Films that contain bismuth: density of states near the Fermi level and work function

I calculated the density of states near the Fermi level and work function of 10 films that contain bismuth with PBEsol in GPAW 26.7.0, and the table below lists the results. I used structures relaxed beforehand with PBE.

| crystal | crystal structure | film | DOS within 0.2 eV of the Fermi level (states/eV per atom) | work function (eV) |
|---|---|---|---|---|
| Ga3In3Bi4P2(001) | – | 15 Å, P at the surface | 0.42 | 5.241 |
| Mn3Bi2As(10-10) | – | 11 Å, As at the surface | 0.48 | 4.609 |
| Mn3Bi2P(10-10) | – | 11 Å, P at the surface | 0.51 | 4.654 |
| PdBi2(100) | I4/mmm | 8.4 Å | 0.51 | 4.301 |
| MnBi(10-10) | NiAs type | 11.2 Å | 0.52 | 4.306 |
| In3BiSb2(100) | – | 7 Å, Sb at the surface | 0.59 | 4.169 |
| InBi(100) | – | 7 Å, Bi at the surface | 0.61 | 4.053 |
| AuBi2(111) | fluorite | 4.1 Å | 0.63 | 4.110 |
| Ba4Al2BiSb(010) | – | 10 Å, Bi at the surface | 0.91 | 2.903 |
| MgZr2TiBi2(100) | Immm | 8.3 Å | 0.93 | 3.903 |

Of all rows, Ga3In3Bi4P2(001) shows the largest work function, at 5.241 eV. The smallest work function belongs to Ba4Al2BiSb(010), at 2.903 eV. The work function and the density of states near the Fermi level tend to move in opposite directions in this table, although a few rows break the pattern. Mn3Bi2P(10-10) and Mn3Bi2As(10-10) do not fit the trend: work function 4.654 eV against 4.609 eV, yet density of states near the Fermi level 0.51 states/eV per atom against 0.48 states/eV per atom, so the density of states near the Fermi level of Mn3Bi2P(10-10) is higher.